Table of density of states near the Fermi level, defect formation energy, maximum shift of a host atom and outward shift of the neighbours for point defects in crystals that contain silicon

The table below lists the density of states near the Fermi level, defect formation energy, maximum shift of a host atom and outward shift of the neighbours of 9 point defects in crystals that contain silicon. All values were calculated with PBEsol in VASP 6.6.1.

| crystal | crystal structure | defect | DOS within 0.4 eV of the Fermi level (states/eV per atom) | defect formation energy (eV) | max. shift of a host atom (Å) | mean outward shift of neighbours (Å) |
|---|---|---|---|---|---|---|
| TiSi2 | Fddd | Ti-on-Si antisite, cell of 36 atoms | 0.43 | 3.15 | 0.136 | 0.029 |
| Co3PdSi4 | R3 | Co-on-Pd antisite, cell of 32 atoms | 0.34 | -1.01 | 0.104 | -0.057 |
| CoNiSi4 | R-3m | Co-on-Ni antisite, cell of 24 atoms | 0.22 | -0.32 | 0.029 | -0.027 |
| Si2Sn | P3m1 | Si-on-Sn antisite (site 2 of 4), cell of 36 atoms | 0.10 | -0.43 | 0.192 | -0.177 |
| WMoSi4 | Cmmm | Mo vacancy, cell of 35 atoms | 0.13 | 3.78 | 0.075 | -0.042 |
| Si3Ge3SnC | Pmm2 | Si-on-Sn antisite, cell of 32 atoms | 0.17 | -0.38 | 0.196 | -0.192 |
| Si2GeSnC2 | P3m1 | C-on-Ge antisite, cell of 24 atoms | 0.13 | -0.07 | 0.276 | -0.250 |
| Si3Ge2C | P3m1 | C-on-Ge antisite (site 1 of 2), cell of 24 atoms | 0.14 | 0.37 | 0.325 | -0.319 |
| Ti2TaNbSi4 | Pmmm | Nb-on-Si antisite (site 2 of 2), cell of 32 atoms | 0.58 | 1.21 | 0.146 | 0.010 |

In the maximum shift of a host atom column, the top value is found for the C-on-Ge antisite in Si3Ge2C and the bottom value for the Co-on-Ni antisite in CoNiSi4, 0.325 Å and 0.029 Å respectively. Crystals with a larger outward shift of the neighbours tend to have a smaller maximum shift of a host atom. The Ti-on-Si antisite in TiSi2 and the Co-on-Ni antisite in CoNiSi4 go against this tendency: the Ti-on-Si antisite in TiSi2 has the larger outward shift of the neighbours (0.029 Å against -0.027 Å), yet its maximum shift of a host atom is larger, 0.136 Å against 0.029 Å. A further exception is the Nb-on-Si antisite in Ti2TaNbSi4: its outward shift of the neighbours of 0.010 Å is larger than that of the Co-on-Pd antisite in Co3PdSi4 (-0.057 Å), yet its maximum shift of a host atom of 0.146 Å is larger than that of the Co-on-Pd antisite in Co3PdSi4, which is 0.104 Å. Splitting the table into the 3 crystals that contain germanium and the rest gives mean maximum shift of a host atom values of 0.266 Å and 0.114 Å.